**Poisson's ratio and cohesive energy of crystals with the wurtzite structure**

Here we compare 10 crystals with the wurtzite structure. For each, the table gives the Poisson's ratio and cohesive energy. These were calculated with r2SCAN, using VASP.

| crystal | Poisson's ratio | cohesive energy (eV/atom) |
|---|---|---|
| MgO | 0.33 | 5.130 |
| GaP | 0.23 | 3.627 |
| MgSe | 0.34 | 3.601 |
| AlN | 0.24 | 5.824 |
| AlSb | 0.26 | 3.322 |
| AlAs | 0.26 | 3.859 |
| GaN | 0.26 | 4.432 |
| GaAs | 0.24 | 3.299 |
| AlP | 0.26 | 4.242 |
| BP | 0.12 | 5.254 |

- Of all crystals in the table, MgSe has the highest Poisson's ratio, at 0.34. The lowest Poisson's ratio belongs to BP, at 0.12.
- The cohesive energy and the Poisson's ratio show no clear relation in this table.
- GaP and MgSe are a useful pair. They share nearly the same cohesive energy (3.627 eV/atom and 3.601 eV/atom). Yet their Poisson's ratio is clearly different (0.23 and 0.34).
- Split the table into two groups. The 3 crystals that contain phosphorus average 0.20 in Poisson's ratio. The rest average 0.28.